Calculated density, density of states near the Fermi level and volume per atom for crystals of two elements

Here are 11 crystals of two elements. For each I give the density, density of states near the Fermi level and volume per atom as I calculated them at the PBEsol level with GPAW.

| crystal | structure | density (g/cm³) | DOS within 0.2 eV of the Fermi level (states/eV per atom) | volume per atom (Å³) |
|---|---|---|---|---|
| Ni8W | I4/mmm | 11.08 | 1.219 | 10.9 |
| Re2W | P-3m1 | 20.50 | 0.878 | 15.0 |
| Ag3Mo5 | C2/m | 10.55 | 0.848 | 15.8 |
| BiSe3 | R3m | 7.52 | 0.693 | 24.6 |
| InSb | CsCl type | 7.63 | 0.579 | 25.7 |
| AlSn | P3m1 | 5.53 | 0.481 | 21.9 |
| NbSi2 | P6_422 | 5.73 | 0.393 | 14.4 |
| Al2Ru | P4/mmm | 5.17 | 0.360 | 16.6 |
| CuGe2 | I4/mcm | 7.36 | 0.349 | 15.7 |
| Cu5Pt | P-3m1 | 11.55 | 0.330 | 12.3 |
| TiC | P6_3mc | 4.31 | 0.124 | 11.5 |

The spread in volume per atom is set by InSb, at 25.7 Å³, and Ni8W, at 10.9 Å³. In this table, volume per atom does not follow density in any consistent direction. If you take the mean atomic mass in u and divide by the volume per atom in Å³, then multiply by 1.6605, you get the density in g/cm³.